We calculated the minimum direct gap, effective electron mass and mean nearest-neighbour distance of 8 crystals that contain indium with r2SCAN, using GPAW 26.7.0, and collected the results in the table below.

```
crystal        structure  minimum direct gap (eV)  electron mass (mₑ)  mean nearest-neighbour distance (Å)
Sr2TaInO6          Fm-3m                    4.898               1.816                               2.1698
CaAlInTe2S2           C2                    2.793               0.761                               2.4596
Sr2VInO6           Fm-3m                    2.042               2.335                               2.0865
AlIn3P4            P-43m                    1.686               0.137                               2.4513
In2O3              P-3m1                    1.348               0.168                               2.1550
GaInCdSe4           P222                    1.329               0.154                               2.4904
InP          zinc blende                    1.030               0.074                               2.5544
Al4In2P5N             Cm                    0.307               0.172                               2.2561
```

- The effective electron mass tended to fall as the mean nearest-neighbour distance rose.
- The tendency did not hold for CaAlInTe2S2 compared with In2O3: with a larger mean nearest-neighbour distance (2.4596 Å against 2.1550 Å), CaAlInTe2S2 had a larger effective electron mass, 0.761 mₑ against 0.168 mₑ.
- The extremes of the mean nearest-neighbour distance were 2.5544 Å for InP and 2.0865 Å for Sr2VInO6.

Whether every crystal considered here can be synthesised was not addressed by these calculations, and some of them are known only in theory.